Band gaps computed for crystals that contain tantalum

For 10 crystals that contain tantalum, band gaps were calculated with r2SCAN using VASP. The results are given below. Structural relaxation was performed separately, with PBE. Unlike the other quantities, the mean atomic mass requires no calculation of the crystal. It is fixed by the formula.

```
crystal     structure  band gap (eV)  mean atomic mass (u)
Sr2TaSnO6      P4/mmm           0.00                    57
TaSi2          I4/mmm           0.00                    79
TaAsP            P2/m           0.00                    96
TaNbCo4         F-43m           0.00                    85
TaCo3Ni3Mo         Pm           0.00                    79
TaBiO4           Cmmm           2.17                    76
Li2TaNbO6        Pmm2           2.35                    38
ScTi2TaO8         I-4           3.26                    37
ScTaPb2O6        Amm2           3.29                    74
Sc2TaNbO8          Cm           3.47                    41
```

On the whole, band gap decreases as mean atomic mass increases. Entries with a higher mean atomic mass mostly show a smaller band gap. Compare TaBiO4 (mean atomic mass 76 u, band gap 2.17 eV) with Sr2TaSnO6 (mean atomic mass 57 u, band gap 0.00 eV). Here the crystal with the higher mean atomic mass has the larger band gap.